## Crystals that contain sulfur: effective hole mass and effective electron mass

Calculations with WC in FLEUR MaX-R8.1 supplied the effective hole mass and effective electron mass shown for the 9 crystals that contain sulfur in this table. Structural relaxation was done separately, with PBE+D3(BJ), prior to the calculations reported here. The mean atomic mass needs no calculation of this kind, since it is fixed by the formula of each crystal.

| crystal | structure | mean atomic mass (u) | hole mass (mₑ) | electron mass (mₑ) |
|---|---|---|---|---|
| Mo2SeS3 | P3m1 | 61.2 | 0.778 | 0.556 |
| In2SeS | R3m | 85.2 | 0.135 | 0.081 |
| Sn3Se5S | R3 | 87.0 | 0.580 | 0.265 |
| ZrSn3S8 | P-3m1 | 58.7 | 0.416 | 0.579 |
| ZrHf3S8 | P-3m1 | 73.6 | 0.621 | 0.535 |
| GaInS2 | P6_3mc | 62.2 | 0.278 | 0.149 |
| In4Se3S | P3m1 | 91.0 | 0.141 | 0.080 |
| InS | C2/m | 73.4 | 0.289 | 0.261 |
| GaInSeS | R3m | 73.9 | 0.250 | 0.116 |

There is a broad tendency for the effective hole mass to follow the effective electron mass, so that a larger effective electron mass mostly comes with a larger effective hole mass. Compare ZrSn3S8 with ZrHf3S8. The former has the larger effective electron mass, 0.579 mₑ against 0.535 mₑ, but its effective hole mass is smaller, 0.416 mₑ against 0.621 mₑ. With an effective electron mass of 0.265 mₑ for Sn3Se5S and 0.261 mₑ for InS, the two are close in this respect, whereas the effective hole mass is 0.580 mₑ for Sn3Se5S and 0.289 mₑ for InS.